## Computed density of states near the Fermi level and change in volume per atom of point defects in crystals that contain barium

For 11 point defects in crystals that contain barium, the density of states near the Fermi level and change in volume per atom given here were computed with r2SCAN, using GPAW 26.7.0.

| crystal | crystal structure | defect | DOS within 0.4 eV of the Fermi level (states/eV per atom) | change in volume (%) |
|---|---|---|---|---|
| BaTaO3 | cubic perovskite | 25% Nb | 0.247 | 0.171 |
| Ba2HfRuO6 | P4/mmm | 16.7% F | 0.192 | 2.709 |
| BaGa2H2 | P-3m1 | Si-doped, cell of 30 atoms | 0.114 | -0.751 |
| BaPtSi3 | I4mm | La-doped, cell of 25 atoms | 0.306 | -1.641 |
| BaAg2Ge2 | I4/mmm | 25% Ga | 0.365 | 0.311 |
| BaSi2 | CdI2 type | 25% Sc | 0.295 | -7.001 |
| BaRh2As2 | I4/mmm | 25% Pt | 0.754 | 1.104 |
| Ba2Bi | I4/mmm | 25% Sn | 0.403 | 0.212 |
| BaPtP | P2_13 | 25% Te | 0.420 | 7.171 |
| BaAlGe | P-6m2 | Sn-doped, +2.25% biaxial strain in the (0001) plane, cell of 24 atoms | 0.480 | 0.116 |
| BaRu2As2 | I4/mmm | 25% Zn | 0.518 | -0.797 |

Of the crystals in the table, BaRh2As2 with 25% Pt has the highest density of states near the Fermi level, at 0.754 states/eV per atom, and Si-doped BaGa2H2 has the lowest, at 0.114 states/eV per atom. Within this table there is no discernible connection between the density of states near the Fermi level and the change in volume per atom.